## Calculated mean nearest-neighbour distance and density for crystals of four elements

We ran SevenNet-0 calculations in SevenNet for 8 crystals of four elements. The table shows the resulting mean nearest-neighbour distance and density. The column for mean atomic mass comes from the formula alone.

```
crystal      structure  mean nearest-neighbour distance (Å)  density (g/cm³)  mean atomic mass (u)
CsRbCl2O6          R3m                                1.844              3.1                    39
BaCaTi2O6         P4mm                                2.045              4.8                    37
TiCrPb2O6       P4/mmm                                2.116              8.2                    61
ZrSnPb2O6         Pmm2                                2.154              8.1                    72
Sr2NbInO6        Fm-3m                                2.201              5.6                    48
Zr3TaGe2C2        Cmm2                                2.219              6.4                    78
CoNiCu4Sn2        C2/m                                2.584              9.2                    76
In2Ag4BrCl5       P3m1                                2.737              3.9                    77
```

Crystals with a higher mean atomic mass mostly have a larger mean nearest-neighbour distance as well. An example against the trend: CsRbCl2O6 has a mean atomic mass of 39 u, BaCaTi2O6 one of 37 u. The mean nearest-neighbour distance of CsRbCl2O6 is 1.844 Å, which is smaller than 2.045 Å for BaCaTi2O6. The largest mean nearest-neighbour distance in the table belongs to In2Ag4BrCl5, at 2.737 Å. The smallest belongs to CsRbCl2O6, at 1.844 Å. Compare Zr3TaGe2C2 and In2Ag4BrCl5. The mean atomic mass is almost equal (78 u and 77 u). The mean nearest-neighbour distance is clearly different (2.219 Å and 2.737 Å).